Point defects in crystals that contain chromium, calculated density of states near the Fermi level and maximum shift of a host atom

This memo covers 11 point defects in crystals that contain chromium. Their density of states near the Fermi level and maximum shift of a host atom were calculated with the unnamed code using PBE, and the results are tabulated below.

| crystal | crystal structure | defect | DOS within 0.4 eV of the Fermi level (states/eV per atom) | max. shift of a host atom (Å) |
|---|---|---|---|---|
| NbCrW2P2 | P4mm | Cr-on-Nb antisite, cell of 24 atoms | 0.614 | 0.09 |
| HfNbCrN3 | P3m1 | Cr vacancy, cell of 23 atoms | 0.275 | 0.14 |
| NbCr2 | cubic Laves | Cr-on-Nb antisite, cell of 24 atoms | 1.063 | 0.05 |
| HfTaCr4N6 | P3m1 | Cr-on-Ta antisite, cell of 48 atoms | 0.550 | 0.10 |
| Nb2CrB2 | P4/mbm | N interstitial, cell of 31 atoms | 0.439 | 0.21 |
| CrMoCN | Pmm2 | O interstitial, cell of 33 atoms | 0.454 | 0.59 |
| Cr3Fe3Ge2 | P-6m2 | Ge vacancy (site 1 of 2), cell of 23 atoms | 1.078 | 0.06 |
| HfTiCrN3 | Imm2 | Cr vacancy, cell of 29 atoms | 0.318 | 0.14 |
| ZrHfCrN3 | P3m1 | N interstitial, cell of 37 atoms | 0.284 | 0.73 |
| TaV4Cr | F-43m | Cr-on-V antisite, cell of 24 atoms | 0.713 | 0.03 |
| CrSb2 | I4/mcm | Cr vacancy, cell of 23 atoms | 0.680 | 0.09 |

- On the whole, crystals with a higher density of states near the Fermi level have a smaller maximum shift of a host atom.
- This does not hold for every pair. The O interstitial in CrMoCN has the higher density of states near the Fermi level (0.454 states/eV per atom against 0.275 states/eV per atom for the Cr vacancy in HfNbCrN3), yet its maximum shift of a host atom is larger: 0.59 Å against 0.14 Å.
- The Ge vacancy in Cr3Fe3Ge2 and the Cr-on-V antisite in TaV4Cr should be flagged as well. In spite of the higher density of states near the Fermi level of the Ge vacancy in Cr3Fe3Ge2 (1.078 states/eV per atom, compared with 0.713 states/eV per atom for the Cr-on-V antisite in TaV4Cr), the maximum shift of a host atom of the Ge vacancy in Cr3Fe3Ge2 is larger, at 0.06 Å against 0.03 Å.
- For the 5 entries that contain nitrogen, the mean maximum shift of a host atom is 0.34 Å. The remaining entries have a mean of 0.09 Å.
- At the top of the range for maximum shift of a host atom is the N interstitial in ZrHfCrN3, with 0.73 Å. At the bottom is the Cr-on-V antisite in TaV4Cr, with 0.03 Å.